**Crystals that contain silicon and their density and volume per atom**

For 9 crystals that contain silicon, we compute the density and volume per atom with PBE, using the unnamed code, and collect the results in the table below. Unlike the other columns, the mean atomic mass is not a calculated result but follows from the formula.

```
crystal,structure,density (g/cm³),volume per atom (Å³),mean atomic mass (u)
SiB2,P-4n2,1.96,14.0,17
Si2F,P6/mmm,2.99,13.9,25
TiSi2,cubic Laves,4.16,13.8,35
AgSi3,Im-3m,4.67,17.1,48
MoSi2,P1,5.82,14.5,51
TaSi3,Cu3Au type,7.47,14.7,66
Zr2Si,F-43m,4.81,24.2,70
HfSi2,Imma,8.00,16.2,78
SiBi2Te5,Pbam,6.87,32.7,136
```

- The density ranges from 1.96 g/cm³ for SiB2 up to 8.00 g/cm³ for HfSi2.
- The mean atomic mass and the density mostly rise together: a higher mean atomic mass usually comes with a higher density.
- The trend breaks for Zr2Si and MoSi2. Although the mean atomic mass of Zr2Si is higher (70 u, compared with 51 u for MoSi2), the density of Zr2Si is lower (4.81 g/cm³, compared with 5.82 g/cm³).
- The larger volume per atom of Zr2Si accounts for its lower density. It amounts to 24.2 Å³, compared with 14.5 Å³ for MoSi2. Because density is mean atomic mass over volume per atom, this outweighs the heavier atoms of Zr2Si.